Calculations with LAK in VASP 6.6.1 were carried out for 13 crystals that contain palladium. The table gives the resulting Fermi velocity and degree of spin polarisation near the Fermi level. Structural relaxation was carried out separately, with PBE, before the present calculations.

```
crystal,mean Fermi velocity (×10⁵ m/s),degree of spin polarisation (%)
Ni2Pd (Immm),2.9,79
NiPd3 (Cu3Au type),3.0,77
Ni3Pd (Cu3Au type),3.0,75
NiPd (WC type),3.0,76
Co2NiPd (P-6m2),3.4,74
NiPd (P4/mmm),3.4,79
CoNiPd (I4mm),3.4,71
MnCoPd2 (Pmmm),4.0,63
NiPd (CsCl type),4.0,79
FeCoPd2 (Pmm2),4.0,62
FeCoPd (I4mm),4.1,62
CoPd (P-3m1),4.2,66
CoPdPt (I4mm),5.6,52
```

The 8 crystals that contain nickel have a mean degree of spin polarisation near the Fermi level of 76 %, the remaining ones a mean of 61 %. The Fermi velocity and the degree of spin polarisation near the Fermi level tend to move in opposite directions: where the Fermi velocity is higher, the degree of spin polarisation near the Fermi level is mostly lower. The tendency does not hold for NiPd (CsCl type) and Ni3Pd. Although the Fermi velocity of NiPd (CsCl type) is higher (4.0 ×10⁵ m/s, compared with 3.0 ×10⁵ m/s), its degree of spin polarisation near the Fermi level of 79 % is higher than the 75 % of Ni3Pd.